The table below lists the work function and surface energy of 17 films that contain niobium, all calculated with PBE in VASP 6.6.1.

| crystal | crystal structure | film | work function (eV) | surface energy (J/m²) |
|---|---|---|---|---|
| NbW2(001) | I4/mmm | 4.8 Å | 3.93 | 4.162 |
| Ta4NbC5(100) | C2/m | 18.3 Å | 4.19 | 3.249 |
| NbW2Mo(010) | Imm2 | 6.8 Å | 4.69 | 3.015 |
| Nb2C(11-20) | CdI2 type | 4.7 Å | 3.40 | 2.934 |
| NbW2Mo2(010) | Cm | 9.0 Å | 4.56 | 2.894 |
| TaNbP2(010) | Cm | 5.0 Å | 4.60 | 2.698 |
| TaNbCN(11-20) | P3m1 | 6.0 Å | 4.18 | 2.690 |
| Nb2AlC(10-10) | P6_3/mmc | 5.4 Å | 4.29 | 2.578 |
| Nb2MoCN2(11-20) | P-6m2 | 8.9 Å | 4.12 | 2.523 |
| HfNb3N4(100) | Imm2 | 4.5 Å | 3.86 | 2.377 |
| TaNb3(110) | Fm-3m | 7.0 Å | 4.64 | 2.171 |
| NbP(110) | I4_1md | 4.7 Å | 4.60 | 1.988 |
| NbVAs4(010) | Cm | 8.4 Å | 4.49 | 1.462 |
| NbWO4(100) | Cmmm | 7.0 Å | 5.12 | 1.257 |
| TiNbGe2(010) | Cmmm | 7.2 Å | 3.94 | 1.090 |
| TaNbN2(010) | Pmc2_1 | 11.5 Å | 3.87 | 0.952 |
| TaNbSe3(010) | P2_1/m | 6.9 Å | 4.77 | 0.733 |

No clear relation between the work function and the surface energy is apparent in this table. The work function is nearly identical for NbW2(001) and TaNbN2(010), at 3.93 eV and 3.87 eV, but their surface energy differs markedly, being 4.162 J/m² and 0.952 J/m² respectively.